# Crystals of space group R-3m that contain germanium compared by elastic constant C44, transverse speed of sound and formation energy

Calculations with MACE-MPA-0 in MACE provide the elastic constant C44, transverse speed of sound and formation energy of the 11 crystals of space group R-3m that contain germanium shown in the table below.

| crystal | C44 (GPa) | transverse speed of sound (km/s) | formation energy (eV/atom) |
|---|---|---|---|
| ZrGeO4 | 167 | 3.43 | −2.3116 |
| Zr2Hf2GeO10 | 165 | 3.35 | −3.0773 |
| SiGe5N8 | 144 | 5.15 | −0.1551 |
| NbGeO4 | 126 | 3.58 | −1.8997 |
| Ge3Sn3N8 | 95 | 3.85 | 0.1328 |
| Mg3ZnGe2O8 | 79 | 4.29 | −2.2761 |
| SiGe | 41 | 3.49 | −0.0036 |
| Mn2CdFe4Ge | 38 | 2.16 | 0.1702 |
| CaGe2 | 37 | 2.74 | −0.4749 |
| NiRuGe4 | 26 | 1.87 | −0.1340 |
| Ge3Sn3As8 | 10 | 1.39 | 0.1425 |

The elastic constant C44 and the formation energy move in opposite directions in most cases, though not in every pair of crystals. Ge3Sn3N8 departs from this trend. Its elastic constant C44 is higher than that of CaGe2 (95 GPa against 37 GPa), yet its formation energy is higher (0.1328 eV/atom against −0.4749 eV/atom).